We calculated elastic constant C11, elastic constant C12 and maximum zone-centre phonon frequency without LO shift for 14 crystals of two elements. The method was PBE. The program was CP2K 2026.2. The results are listed below.

| crystal | structure | C11 (GPa) | C12 (GPa) | max. phonon at Γ, no LO shift (cm⁻¹) |
|---|---|---|---|---|
| LaAs | rock salt | 154.34 | 23 | 128 |
| Li3Bi | Fm-3m | 38.76 | 23 | 317 |
| Si3Sn5 | P-43m | 78.14 | 31 | 316 |
| In2O | Pn-3m | 53.58 | 35 | 256 |
| SiSn | zinc blende | 90.03 | 35 | 334 |
| InP | wurtzite | 103.46 | 42 | 315 |
| PdS | P4_2/mmc | 137.25 | 45 | 393 |
| Ag2O | Pn-3m | 70.02 | 67 | 515 |
| ZnO | P4_2/mnm | 144.72 | 93 | 550 |
| PtGe | zinc blende | 100.20 | 98 | 222 |
| NiCu2 | fluorite | 118.40 | 109 | 253 |
| ZrRu | CsCl type | 338.57 | 111 | 181 |
| V2W | cubic Laves | 373.48 | 169 | 452 |
| WC | rock salt | 766.96 | 177 | 406 |

The maximum zone-centre phonon frequency without LO shift ranges from 128 cm⁻¹ for LaAs to 550 cm⁻¹ for ZnO. No clear trend links maximum zone-centre phonon frequency without LO shift and elastic constant C12 in these data. In2O and NiCu2 are close in maximum zone-centre phonon frequency without LO shift (256 cm⁻¹ and 253 cm⁻¹). They are far apart in elastic constant C12 (35 GPa and 109 GPa).